Table of Debye temperature and mean nearest-neighbour distance for crystals of space group P-4m2

Below are the Debye temperature and mean nearest-neighbour distance of 8 crystals of space group P-4m2. All values were calculated with SevenNet-l3i5 using SevenNet.

| crystal | elastic Debye temperature (K) | mean nearest-neighbour distance (Å) |
|---|---|---|
| GaInN2 | 445 | 2.041 |
| GaInP2 | 340 | 2.449 |
| Nb6InSn | 274 | 2.732 |
| Nb6InPt | 272 | 2.675 |
| GaInAs2 | 247 | 2.557 |
| GaInSb2 | 172 | 2.748 |
| Cd2TeSe | 158 | 2.749 |
| GaInBi2 | 121 | 2.835 |

- Of the crystals in the table, GaInN2 has the highest Debye temperature, at 445 K, and GaInBi2 the lowest, at 121 K.
- As a rough rule here, the higher the Debye temperature, the smaller the mean nearest-neighbour distance.
- Compare Nb6InSn with GaInAs2. The Debye temperature is higher for Nb6InSn (274 K against 247 K), but the mean nearest-neighbour distance of Nb6InSn is larger (2.732 Å against 2.557 Å).